# Crystals that contain oxygen: maximum zone-centre phonon frequency without LO shift, minimum optical phonon frequency and volume per atom

I calculated the maximum zone-centre phonon frequency without LO shift, minimum optical phonon frequency and volume per atom of 7 crystals that contain oxygen with SevenNet-0, using SevenNet, and collected the results in the following table.

\begin{tabular}{lrrrr}
\hline
crystal & structure & max. phonon at Γ, no LO shift (cm⁻¹) & min. optical phonon at Γ (cm⁻¹) & volume per atom (Å³) \\
\hline
Ti2CO6 & C222 & 1166.6 & 21.9 & 15.4 \\
NbAl3O7 & Cmmm & 1009.7 & -352.3 & 10.9 \\
GaPO4 & I-4 & 1002.2 & 123.2 & 15.7 \\
SrSc2HfO6 & P4/mmm & 827.5 & -282.0 & 12.8 \\
ZrHfPb2O6 & R3m & 767.8 & -74.2 & 15.0 \\
Zr2CuSbO6 & P4/mmm & 735.3 & -271.4 & 13.9 \\
ScTaO4 & P-4m2 & 668.4 & -124.6 & 10.7 \\
\hline
\end{tabular}

When the crystals were compared, those with a larger volume per atom mostly also had a higher minimum optical phonon frequency. An exception to this was SrSc2HfO6: its volume per atom (12.8 Å³) was larger than that of ScTaO4 (10.7 Å³), but its minimum optical phonon frequency (−282.0 cm⁻¹) was lower than that of ScTaO4 (−124.6 cm⁻¹). At the top end, the volume per atom of GaPO4 was 15.7 Å³. At the bottom end was ScTaO4, with a volume per atom of 10.7 Å³.

The phonon table used negative numbers for imaginary frequencies. Any structure with such a frequency was therefore not stable in this form.